The table below lists maximum atomic spin moment and band gap for 6 crystals that contain chromium. All values were calculated with PBE0 in the unnamed plane-wave code. The crystal structures were relaxed beforehand with PBE.

| crystal | max. spin moment of an atom (μB) | band gap (eV) |
|---|---|---|
| CrAgSe2 (R3m) | 3.02 | 1.6 |
| Cr4AlCuS8 (F-43m) | 2.83 | 2.2 |
| ZnCr2S4 (spinel) | 2.84 | 2.4 |
| LaCrO3 (Pnma) | 2.45 | 4.4 |
| YCrO3 (Pnma) | 2.45 | 4.8 |
| LuCrO3 (Pnma) | 2.46 | 4.9 |

Crystals with a larger maximum atomic spin moment tend to have a smaller band gap. The trend does not hold for LuCrO3 and LaCrO3. Although LuCrO3 has the larger maximum atomic spin moment (2.46 μB versus 2.45 μB), its band gap of 4.9 eV is larger than the 4.4 eV of LaCrO3. The 3 crystals that contain oxygen have a mean maximum atomic spin moment of 2.45 μB, compared with 2.90 μB for the rest.